**Minimum direct gaps of crystals that contain magnesium**

Minimum direct gaps, calculated with PBE+rVV10L in VASP 6.6.1, for 12 crystals that contain magnesium. Values are below. Note on geometry. Relaxed earlier with PBEsol, a different method. Mean atomic mass is not a calculated result. It follows from the formula.

| crystal | mean atomic mass (u) | minimum direct gap (eV) |
|---|---|---|
| KNaMgF4 (I4mm) | 23 | 6.2 |
| MgZr2O5 (Cmcm) | 36 | 4.5 |
| MgGeO3 (R-3) | 29 | 4.0 |
| MgTiO3 (R-3) | 24 | 3.6 |
| Mg2As2O7 (C2/m) | 28 | 3.4 |
| Mg2ZnO3 (P-3m1) | 27 | 3.1 |
| MgTiBi2O6 (R-3) | 59 | 2.5 |
| Mg4TeSe2S (Pm) | 52 | 2.0 |
| Mg2TeS (P3m1) | 52 | 1.5 |
| MgCdSeS (R3m) | 62 | 1.4 |
| MgInSe2I (P2/m) | 85 | 0.8 |
| MgCd5Se3S3 (P3m1) | 77 | 0.7 |

Mean atomic mass and minimum direct gap tend to move in opposite directions here. There are exceptions. One case that does not fit: MgZr2O5 against Mg2ZnO3. The mean atomic mass of MgZr2O5 is higher (36 u against 27 u). Its minimum direct gap is larger (4.5 eV against 3.1 eV). Average minimum direct gap: 1.2 eV over the 4 crystals that contain selenium, 3.6 eV over all others.